### The shear modulus and elastic constant C44 of crystals of four elements

Below are calculated values of the shear modulus and elastic constant C44 for 11 crystals of four elements. The method is SevenNet-0, and the program is SevenNet.

\begin{tabular}{lrrr}
\hline
crystal & structure & shear modulus (GPa) & C44 (GPa) \\
\hline
ScAl2InN4 & P-42m & 70.35 & 93.4 \\
Zr4ZnGeC2 & P-6m2 & 42.84 & 46.5 \\
Ca2TiMnO6 & Fm-3m & 81.61 & 79.5 \\
KMnCuN2 & P-4m2 & 17.15 & 3.6 \\
Mg3ZnSi2O8 & R-3m & 99.34 & 96.3 \\
LaNbSi2O8 & I-4m2 & 53.69 & 39.6 \\
Sc2FeBiO6 & R3 & 54.74 & 58.1 \\
ZrHfSnS6 & P3m1 & 21.72 & 29.8 \\
MnFeMo4B4 & P4/m & 82.90 & 106.6 \\
HfTaVN3 & P-6 & 54.84 & 47.0 \\
BaFeCO2 & P4/mmm & 45.15 & 36.6 \\
\hline
\end{tabular}

Of all crystals in the table, Mg3ZnSi2O8 has the highest shear modulus, at 99.34 GPa. The lowest shear modulus belongs to KMnCuN2, at 17.15 GPa. The table shows a link between the two properties. A higher elastic constant C44 mostly comes with a higher shear modulus. The tendency fails for ScAl2InN4 and Ca2TiMnO6. Of the two, ScAl2InN4 has the higher elastic constant C44, with 93.4 GPa against 79.5 GPa. But the shear modulus of ScAl2InN4 is lower: 70.35 GPa against 81.61 GPa.